Using GPAW and PW91, I worked out the electron affinity, band gap and ionisation energy of 12 films with (100) faces. The results are gathered in the table. I used crystal structures that had already been relaxed with PBEsol.

```
crystal          crystal structure                    film  electron affinity (eV)  band gap (eV)  ionisation energy (eV)
Ga2O3(100)                    C2/m                  17.9 Å                   4.814            2.3                     7.1
TaNO(100)                     C2/m                  18.6 Å                   4.668            2.2                     6.9
Si2GeC(100)                 Pmn2_1                  10.2 Å                   4.591            0.3                     4.9
TiO2(100)                        –  12 Å, O at the surface                   4.474            1.6                     6.1
TaBiTe4(100)                Pmn2_1                   7.8 Å                   4.166            0.5                     4.6
AlGa2As2P(100)               I-4m2                   7.9 Å                   4.153            1.1                     5.2
Sc2GeTe3Se(100)               Imm2                   5.7 Å                   4.130            0.7                     4.9
Ga3As2N(100)                  Imm2                   7.5 Å                   3.834            1.4                     5.2
Zn6Te5Se(100)                   C2                   6.4 Å                   3.615            1.7                     5.3
Li3PS4(100)                  I-42m                   5.5 Å                   2.998            2.7                     5.7
Cs2S3(100)                  Cmc2_1                  15.1 Å                   2.841            1.5                     4.3
Ga2PN(100)                  Pmn2_1                   3.5 Å                   2.750            2.8                     5.6
```

The largest band gap in the table belongs to Ga2PN(100), at 2.8 eV, and the smallest to Si2GeC(100), at 0.3 eV. I see a general tendency for the ionisation energy to be higher when the band gap is larger. It is a tendency, not a law.

Ga2PN(100) and TaNO(100) break the pattern. With 2.8 eV, Ga2PN(100) has the larger band gap (against 2.2 eV for TaNO(100)), while its ionisation energy of 5.6 eV is lower than the 6.9 eV of TaNO(100). Likewise, Cs2S3(100) has a larger band gap than Si2GeC(100) (1.5 eV and 0.3 eV), while the ionisation energy of Cs2S3(100), 4.3 eV, is lower than the 4.9 eV of Si2GeC(100).